Below are electron affinity, ionisation energy and band gap for 12 films that contain magnesium. These are calculated values, obtained with PBEsol in VASP 6.6.1.

| crystal | crystal structure | film | electron affinity (eV) | ionisation energy (eV) | band gap (eV) |
|---|---|---|---|---|---|
| MgZn3HgS5(11-20) | R3m | 3.9 Å | 3.6 | 6.0 | 2.4 |
| KMgNiIO6(11-20) | P312 | 10.4 Å | 5.1 | 5.6 | 0.5 |
| Mg5Zn2O7(110) | – | 10 Å, Zn at the surface | 4.6 | 5.8 | 1.2 |
| MgSnO3(0001) | R-3 | 9.4 Å | 3.1 | 6.2 | 3.0 |
| LiMgN(101) | – | 12 Å, Li at the surface | 2.0 | 3.3 | 1.3 |
| MgTe(11-20) | wurtzite | 13.7 Å | 3.3 | 5.9 | 2.6 |
| MgZn2Te2Se(010) | Imm2 | 6.4 Å | 3.8 | 5.2 | 1.4 |
| MgZnCdO3(11-20) | P3m1 | 9.3 Å | 4.5 | 5.1 | 0.7 |
| MgCd4Se5(100) | I-4m2 | 8.6 Å | 4.3 | 5.8 | 1.5 |
| Mg2SeS(110) | P4/mmm | 13.3 Å | 3.2 | 5.4 | 2.2 |
| MgSe(10-10) | wurtzite | 18.3 Å | 3.7 | 6.2 | 2.5 |
| La2MgTiO6(11-20) | R-3 | 8.4 Å | 2.8 | 6.0 | 3.1 |

A larger band gap tends to go with a higher ionisation energy. This is a tendency, not a strict rule. The tendency does not hold for LiMgN(101) and KMgNiIO6(11-20). Here LiMgN(101) has the larger band gap, 1.3 eV against 0.5 eV, but a lower ionisation energy, 3.3 eV against 5.6 eV.